The table below lists the volume per atom and density of 15 crystals of space group P6/mmm that contain germanium, all calculated with PBE in the unnamed plane-wave code.

| crystal | volume per atom (Å³) | density (g/cm³) |
|---|---|---|
| PtGe | 17.4 | 12.8 |
| TaW2Ge3 | 17.6 | 12.1 |
| AlIr3Ge | 23.1 | 9.7 |
| IrRu3Ge | 20.1 | 9.4 |
| PdGe2 | 18.3 | 7.6 |
| FeGe | 14.1 | 7.6 |
| PdGe4 | 19.8 | 6.7 |
| Ti3PtGe | 21.8 | 6.3 |
| SiGe4 | 18.8 | 5.6 |
| Zr3MoGe | 27.7 | 5.3 |
| CoSiGe3 | 21.1 | 4.8 |
| Ge2F3 | 20.7 | 3.2 |
| Si2Ge2P | 24.7 | 3.1 |
| Ca3GeBiH4 | 25.0 | 3.0 |
| Ca2Ge2N | 27.8 | 2.9 |

The volume per atom ranges from 14.1 Å³ for FeGe up to 27.8 Å³ for Ca2Ge2N. A higher density tends to go with a smaller volume per atom, although not in every case. Comparing AlIr3Ge and SiGe4 shows an exception. The density is higher for AlIr3Ge (9.7 g/cm³) than for SiGe4 (5.6 g/cm³). The volume per atom, however, is larger for AlIr3Ge (23.1 Å³) than for SiGe4 (18.8 Å³). Although AlIr3Ge has the larger volume per atom, it is the denser of the two because its atoms are heavier on average (135 u against 64 u for SiGe4).